Each row of the table is one of 6 crystals with the wurtzite structure, and the columns give the band gap, bulk modulus and lattice parameter c. All values come from calculations with AM05, run in SIESTA 5.4.2.

```
crystal  band gap (eV)  bulk modulus (GPa)  c (Å)
InN               0.00                 119  5.763
BSb               0.88                  98  6.114
InAs              0.00                  54  7.108
GaSb              0.00                  50  7.152
AlSb              1.06                  53  7.185
InSb              0.00                  41  7.617
```

As a general tendency, the lattice parameter c is smaller where the bulk modulus is higher. Not every pair follows the trend. AlSb, whose bulk modulus is higher than that of GaSb (53 GPa versus 50 GPa), has a lattice parameter c of 7.185 Å, which is larger than the 7.152 Å found for GaSb.

The series BSb 98 GPa, AlSb 53 GPa, GaSb 50 GPa, InSb 41 GPa replaces one element by the next heavier member of its group each time. The bulk modulus decreases at each step. The highest bulk modulus in the table belongs to InN, at 119 GPa. The lowest belongs to InSb, at 41 GPa. Measured band gaps are usually larger than those calculated with AM05.